The table below gives the calculated density and mean nearest-neighbour distance of 15 crystals of space group Pmmm, obtained with PBE in SIESTA. The mean atomic mass is not a calculated result but follows from the formula.

```
crystal,density (g/cm³),mean nearest-neighbour distance (Å),mean atomic mass (u)
BaCaTiNbO6,5.290,2.1697,41.4
Zr3HfSi4,6.434,2.7353,70.6
SrCaTiNbO6,4.791,2.1492,36.4
MnFeNiPt,11.431,2.6312,91.1
Ba2FeSnO6,6.533,2.1494,54.5
Al6Cu5Rh,5.987,2.5900,48.5
Zn4AuPd2Pt,12.121,2.6930,108.3
ZrTi3Si4,4.628,2.6579,43.4
Zn4Cu2AuPt,11.425,2.6281,97.6
TiCoRhRu,9.637,2.6391,77.7
Hf2NbVSi4,7.898,2.6101,76.6
Ti3NbSi4,4.797,2.6088,43.6
NiS3,4.378,2.4207,38.7
FeNiPdRh,10.097,2.6215,81.0
ZrHfGe2,8.884,2.7624,103.7
```

The density generally follows the mean atomic mass: where one is higher, the other is usually higher. One exception is ZrHfGe2, whose mean atomic mass of 103.7 u is higher than the 91.1 u of MnFeNiPt, whilst its density, 8.884 g/cm³, is lower than 11.431 g/cm³. More room per atom explains it: ZrHfGe2 has 19.392 Å³ and MnFeNiPt only 13.239 Å³, so ZrHfGe2 is less dense in spite of its heavier atoms. The mean density is 11.659 g/cm³ for the 3 crystals that contain platinum and 6.613 g/cm³ for the others.